**Calculated longitudinal speed of sound and elastic constant C13 across crystals that contain silicon**

Here are 10 crystals that contain silicon with their longitudinal speed of sound and elastic constant C13. None of these numbers were measured. They come from PET-OMAD-S calculations run in UPET 0.3.1. The mean atomic mass is bookkeeping. It follows from the formula of each crystal.

```
crystal     structure  mean atomic mass (u)  longitudinal speed of sound (km/s)  C13 (GPa)
Nb3VSiC3         P3m1                    49                                7.53        176
TiWSi2          P-6m2                    72                                5.76        160
ZrPd4Si           P-6                    91                                4.75        152
PdPt3SiGe3       I4mm                   117                                4.21        125
MoSi3C4          P3m1                    29                                9.07        108
LaIrSi3          I4mm                    83                                5.00         89
Si9C              R3m                    26                                8.29         55
MgSiAs2         I-42d                    51                                5.03         53
LaMg4Si3       P4/mmm                    40                                5.68         44
Si2B13           R-3m                    13                               10.40         10
```

Si2B13 has the highest longitudinal speed of sound in the table, at 10.40 km/s. PdPt3SiGe3 has the lowest, at 4.21 km/s. Sort the crystals by mean atomic mass, and the longitudinal speed of sound mostly falls as you go. The tendency does not hold for Nb3VSiC3 and LaMg4Si3. With 49 u against 40 u, Nb3VSiC3 has the higher mean atomic mass, but with 7.53 km/s against 5.68 km/s, its longitudinal speed of sound is higher. Split the table in two. The 3 crystals that contain carbon average 8.30 km/s in longitudinal speed of sound, the rest 5.83 km/s.